For 16 crystals of four elements, the density and mean nearest-neighbour distance were calculated with CHGNet 0.3.0, using the chgnet package, and the results are collected in the table. Unlike the other columns, the mean atomic mass needs no calculation. It is fixed by the chemical formula.

```
crystal      structure  mean atomic mass (u)  density (g/cm³)  mean nearest-neighbour distance (Å)
CoCu2Pd3Sn6      P-3m1                 101.5              8.6                                 2.65
Cd6TeSe2S3      P4/mmm                  88.0              6.0                                 2.77
Cs2BaZrS4        P-3m1                  77.8              4.1                                 3.02
ZrSnPb2O6       P4/mmm                  72.0              8.2                                 2.23
Cs2AgSbCl6       Fm-3m                  70.8              3.7                                 2.91
CsGaRe2O6       P4/mmm                  67.1              8.3                                 2.00
Cd4P6ICl            C2                  66.5              4.5                                 2.46
Ba2TiSnO6       P4/mmm                  53.7              6.4                                 2.19
SrCaSn2O6       P4/mmm                  46.1              5.6                                 2.21
BaCaZr2O6       P4/mmm                  45.6              5.1                                 2.27
La2MgTiO6       P2_1/c                  44.6              5.9                                 2.08
KLaTiO4         P4/nmm                  41.4              4.7                                 2.13
WSi2GeO8            Pm                  36.7              6.5                                 1.85
SrCaTi2O6        I-42m                  31.9              4.5                                 2.08
Sc2AlGaN4         P3m1                  30.3              3.9                                 1.98
YScAl2O6         P-3m1                  28.4              4.2                                 1.93
```

In most pairs of crystals, the one with the higher mean atomic mass also has the larger mean nearest-neighbour distance. The mean atomic mass of CsGaRe2O6 is higher than that of BaCaZr2O6, 67.1 u compared with 45.6 u, and still its mean nearest-neighbour distance is smaller: 2.00 Å for CsGaRe2O6, 2.27 Å for BaCaZr2O6. ZrSnPb2O6 and Cs2AgSbCl6 have nearly the same mean atomic mass, 72.0 u and 70.8 u, but clearly different mean nearest-neighbour distance: 2.23 Å against 2.91 Å.